This page collects ionisation energy, electron affinity and minimum direct gap for 7 films with (0001) faces. All values come from r2SCAN calculations in the unnamed code.

```json
[
  {"crystal": "C(0001)", "crystal structure": "P6_3/mmc", "film": "12.5 Å, H-capped", "ionisation energy (eV)": 3.18, "electron affinity (eV)": 0.43, "minimum direct gap (eV)": 2.8},
  {"crystal": "MgGeO3(0001)", "crystal structure": "R-3", "film": "4.6 Å", "ionisation energy (eV)": 5.14, "electron affinity (eV)": 1.20, "minimum direct gap (eV)": 4.1},
  {"crystal": "Rb3As(0001)", "crystal structure": "P6_3/mmc", "film": "16.3 Å", "ionisation energy (eV)": 1.90, "electron affinity (eV)": 1.66, "minimum direct gap (eV)": 0.4},
  {"crystal": "GaInO3(0001)", "crystal structure": "R-3", "film": "18.8 Å", "ionisation energy (eV)": 6.26, "electron affinity (eV)": 3.92, "minimum direct gap (eV)": 2.3},
  {"crystal": "In2O3(0001)", "crystal structure": "R-3c", "film": "12.3 Å", "ionisation energy (eV)": 6.40, "electron affinity (eV)": 4.56, "minimum direct gap (eV)": 1.8},
  {"crystal": "Sn3N4(0001)", "crystal structure": "P6_3/m", "film": "8.7 Å", "ionisation energy (eV)": 5.91, "electron affinity (eV)": 5.58, "minimum direct gap (eV)": 0.3},
  {"crystal": "MgNiO3(0001)", "crystal structure": "R-3", "film": "18.0 Å", "ionisation energy (eV)": 7.68, "electron affinity (eV)": 6.54, "minimum direct gap (eV)": 1.2}
]
```

At the top of the range for minimum direct gap stands MgGeO3(0001) with 4.1 eV. At the bottom stands Sn3N4(0001) with 0.3 eV. As a rule, where the electron affinity is larger, the minimum direct gap is smaller. One departure is seen for In2O3(0001), whose electron affinity of 4.56 eV is larger than the 1.66 eV of Rb3As(0001), while its minimum direct gap of 1.8 eV is larger than the 0.4 eV of Rb3As(0001).